**Crystals of three elements: mean nearest-neighbour distance, Young's modulus and band gap**

For 6 crystals of three elements, the mean nearest-neighbour distance, Young's modulus and band gap were calculated with PBEsol+D3(BJ) using SIESTA, and the results are collected in the following table. The column for mean atomic mass comes from the chemical formula alone and not from the calculations.

| crystal | mean nearest-neighbour distance (Å) | Young's modulus (GPa) | band gap (eV) | mean atomic mass (u) |
|---|---|---|---|---|
| LuAl3O6 (R3) | 1.90 | 285.34 | 4.98 | 35.19 |
| Mg3ZnO4 (P-43m) | 1.97 | 108.92 | 2.68 | 25.29 |
| MgZnO2 (P-4m2) | 1.97 | 89.68 | 2.01 | 30.42 |
| NaLi3O2 (Pn-3m) | 2.11 | 72.20 | 3.98 | 12.63 |
| Na4Br3Cl (Pm-3m) | 2.87 | 38.29 | 4.55 | 45.89 |
| MgCdTe2 (P-4m2) | 2.77 | 29.50 | 1.66 | 97.98 |

Crystals with a higher Young's modulus tend to have a smaller mean nearest-neighbour distance, although the relation is not strict. Not every pair follows this rule. With 38.29 GPa against 29.50 GPa, Na4Br3Cl has a higher Young's modulus than MgCdTe2, but its mean nearest-neighbour distance is larger: 2.87 Å compared with 2.77 Å.